Sheets that contain copper: calculated energy above the bulk, layer spacing and mean nearest-neighbour distance

The energy above the bulk, layer spacing and mean nearest-neighbour distance of 16 sheets that contain copper are tabulated below. I obtained them from calculations with PBE+D3(BJ), carried out in GPAW.

```
crystal         form  energy above the bulk (J/m²)  layer spacing (Å)  mean nearest-neighbour distance (Å)
CuCl        2 layers                         0.264               5.77                                 2.17
AlCuI4      2 layers                         0.266               6.63                                 2.75
GaCuI4      3 layers                         0.274               6.65                                 2.79
CuBrCl      3 layers                         0.278               5.76                                 2.33
InCuP2Se6   2 layers                         0.299               6.41                                 2.28
LiCuBr2     4 layers                         0.301               5.22                                 2.49
CuI         4 layers                         0.338               7.13                                 2.61
CuAgI2      2 layers                         0.344               6.21                                 2.71
CuSnO2      4 layers                         0.394               4.30                                 2.03
ScCuAsCl    2 layers                         0.402               7.02                                 2.46
GaCuSb2Se5  2 layers                         0.439              15.37                                 2.69
CuTe2Cl     3 layers                         0.462               5.30                                 2.44
CuAgF4      2 layers                         0.531               3.07                                 1.91
AlCuAsI     4 layers                         0.560               7.00                                 2.50
Cu2TeS      3 layers                         0.888               5.44                                 2.38
Cu3Bi2      3 layers                         0.906               7.26                                 2.55
```

I see a tendency for the layer spacing to follow the mean nearest-neighbour distance: where the mean nearest-neighbour distance is larger, the layer spacing is mostly larger too. Not every crystal fits. Compared with InCuP2Se6, LiCuBr2 has a larger mean nearest-neighbour distance (2.49 Å versus 2.28 Å) but a smaller layer spacing (5.22 Å versus 6.41 Å). The same happens with CuAgI2 and ScCuAsCl. Although CuAgI2 has the larger mean nearest-neighbour distance (2.71 Å versus 2.46 Å), its layer spacing is smaller: 6.21 Å against 7.02 Å for ScCuAsCl. CuAgI2 and GaCuSb2Se5 differ little in mean nearest-neighbour distance (2.71 Å versus 2.69 Å) and clearly in layer spacing (6.21 Å versus 15.37 Å). GaCuSb2Se5 has the largest layer spacing in the table, at 15.37 Å, and CuAgF4 the smallest layer spacing, at 3.07 Å.